# Band gaps of crystals that contain scandium

Using GPAW with LDA, we calculated the band gaps of 11 crystals that contain scandium. The table summarises these values. Before these calculations, the structures were relaxed with a different method, r2SCAN+D3(BJ). The mean atomic mass is not a calculated result. It follows directly from the chemical formula.

```
crystal	structure	band gap (eV)	mean atomic mass (u)
ScIn2Bi2As	P-6m2	0.00	127.9
Sc2Bi2AsCl	P3m1	0.00	103.0
ScSb3Te2Se4	Cm	0.56	98.1
Sc2Sb2Te3Se3	Pm	0.45	95.3
ScNbTe2Se2	P-6m2	0.00	91.8
Sc6Te7Se2	C2/m	0.57	88.1
ScInSe3	P3m1	0.71	79.3
ScIn2AsP2	P-6m2	0.00	68.6
ScAlCl6	R3	3.54	35.6
ScB5N6	P-62m	2.18	15.3
ScH4NF4	I4/mcm	5.91	13.9
```

There is a general tendency for the mean atomic mass to be lower in crystals whose band gap is larger. An exception appears with ScSb3Te2Se4 and ScIn2AsP2. The mean atomic mass of ScSb3Te2Se4 is higher (98.1 u, against 68.6 u for ScIn2AsP2), even though ScSb3Te2Se4 has the larger band gap (0.56 eV, against 0.00 eV). The mean band gap is 0.00 eV among the 3 crystals that contain arsenic and 1.74 eV among the rest. Calculations of this kind do not tell us whether all of these crystals can actually be made. Some of them exist only on paper.